## Calculated change in volume per atom, distance to the site's neighbours and substitution energy of point defects in crystals that contain silicon

This table covers 7 point defects in crystals that contain silicon. The columns give change in volume per atom, distance to the site's neighbours and substitution energy, calculated with PBEsol in GPAW 26.7.0.

| crystal | crystal structure | defect | change in volume (%) | mean distance to neighbours (Å) | substitution energy (eV) |
|---|---|---|---|---|---|
| Si7Ge | P-43m | Al-doped, cell of 32 atoms | 0.75 | 2.43 | 0.7 |
| SiGe | I-4m2 | C-doped, −0.8% biaxial strain in the (001) plane, cell of 30 atoms | −2.70 | 2.03 | 1.4 |
| Si5Ge3 | P3m1 | Sb-doped, cell of 32 atoms | 1.77 | 2.60 | 0.8 |
| Si5Ge2 | R3m | Ga-doped, cell of 42 atoms | 0.40 | 2.41 | 0.5 |
| ZrSiC2 | P6_3mc | Lu-doped, +1% biaxial strain in the (0001) plane, cell of 32 atoms | 0.43 | 2.22 | 1.5 |
| Cu2HgSiTe4 | I-42m | B-doped, cell of 32 atoms | −2.62 | 2.30 | 1.0 |
| SiGe7 | R3 | B-doped, cell of 32 atoms | −2.81 | 2.13 | 0.6 |

The distance to the site's neighbours is largest for Sb-doped Si5Ge3 (2.60 Å) and smallest for C-doped SiGe (2.03 Å). A larger change in volume per atom mostly goes with a larger distance to the site's neighbours. C-doped SiGe and B-doped SiGe7 break the trend. The change in volume per atom is larger for C-doped SiGe (−2.70 %) than for B-doped SiGe7 (−2.81 %). The distance to the site's neighbours is smaller for C-doped SiGe (2.03 Å) than for B-doped SiGe7 (2.13 Å). Conditions: neutral defects, with atoms exchanged with the pure elements.